For this exercise we computed the maximum zone-centre phonon frequency without LO shift, minimum optical phonon frequency and mean nearest-neighbour distance of 11 crystals of space group I4mm that contain phosphorus with PET-OMat-S, using UPET, and collected the results in the following table.

<table>
<tr><th>crystal</th><th>max. phonon at Γ, no LO shift (cm⁻¹)</th><th>min. optical phonon at Γ (cm⁻¹)</th><th>mean nearest-neighbour distance (Å)</th></tr>
<tr><td>CaFe2AsP</td><td>400.32</td><td>172.98</td><td>2.397</td></tr>
<tr><td>Nb2V2Si4As3P</td><td>484.79</td><td>131.88</td><td>2.558</td></tr>
<tr><td>Ti2V2Si4As3P</td><td>474.79</td><td>120.30</td><td>2.545</td></tr>
<tr><td>BaFe2AsP</td><td>397.83</td><td>89.08</td><td>2.462</td></tr>
<tr><td>SrAg2BiP</td><td>175.14</td><td>59.05</td><td>2.837</td></tr>
<tr><td>BaNi2AsP</td><td>321.62</td><td>48.24</td><td>2.500</td></tr>
<tr><td>AlIn2SbP2</td><td>297.08</td><td>38.50</td><td>2.616</td></tr>
<tr><td>GaIn4As4P</td><td>229.40</td><td>−60.03</td><td>2.709</td></tr>
<tr><td>SrPt2BiP</td><td>224.16</td><td>−82.63</td><td>2.682</td></tr>
<tr><td>In2BSbP2</td><td>987.41</td><td>−137.46</td><td>2.360</td></tr>
<tr><td>Ca3VPO7</td><td>901.71</td><td>−500.62</td><td>1.967</td></tr>
</table>

As for the mean nearest-neighbour distance, the two ends of the range are marked by SrAg2BiP with 2.837 Å and by Ca3VPO7 with 1.967 Å. As a rule, though not without exceptions, the crystals whose maximum zone-centre phonon frequency without LO shift is higher are those whose mean nearest-neighbour distance is smaller. Contrary to this tendency, Nb2V2Si4As3P has a higher maximum zone-centre phonon frequency without LO shift than BaFe2AsP (484.79 cm⁻¹ against 397.83 cm⁻¹), while its mean nearest-neighbour distance is larger (2.558 Å against 2.462 Å). When you look through the phonon frequencies in the table, keep in mind that a negative value stands for an imaginary frequency, so any such value shows that the structure is not stable in this form. Keep in mind that these calculations say nothing about whether every crystal here can be made, and some are known only on paper.